# Surface energy and mean nearest-neighbour distance of films with (010) faces

A table of 12 films with (010) faces is given below, with the surface energy and mean nearest-neighbour distance of each. These quantities were computed with PET-OMat-S, and UPET was used for the calculations.

\begin{tabular}{lrrrr}
\hline
crystal & crystal structure & film & surface energy (J/m²) & mean nearest-neighbour distance (Å) \\
\hline
TaNbAsP(010) & Imm2 & 6.9 Å & 2.381 & 2.5161 \\
ZrTiSi2(010) & Pmc2\_1 & 10.3 Å & 2.135 & 2.5293 \\
ZrHfN2(010) & C2/m & 6.4 Å & 1.898 & 2.1305 \\
Ti2SiGe(010) & C2/m & 7.3 Å & 1.544 & 2.6076 \\
PtSi(010) & Pnma & 7.2 Å & 1.391 & 2.3946 \\
MoAs2(010) & C2/m & 8.2 Å & 1.288 & 2.5639 \\
GaIn3N4(010) & Cm & 6.9 Å & 1.238 & 2.0221 \\
Pt2SiGe(010) & P2\_1/m & 7.3 Å & 1.154 & 2.4137 \\
YNbO4(010) & C2/c & 5.5 Å & 1.009 & 1.9354 \\
CuPdSn2(010) & Pnnm & 14.1 Å & 0.693 & 2.6573 \\
Nb2O5(010) & Pmmn & 12.8 Å & 0.590 & 1.8846 \\
Ga3In3Sb2As4(010) & Cm & 19.2 Å & 0.447 & 2.5768 \\
\hline
\end{tabular}

The lowest surface energy in this set, 0.447 J/m², belongs to Ga3In3Sb2As4(010), and the highest surface energy, 2.381 J/m², belongs to TaNbAsP(010). The surface energy does not follow the mean nearest-neighbour distance in any clear way for the crystals listed here.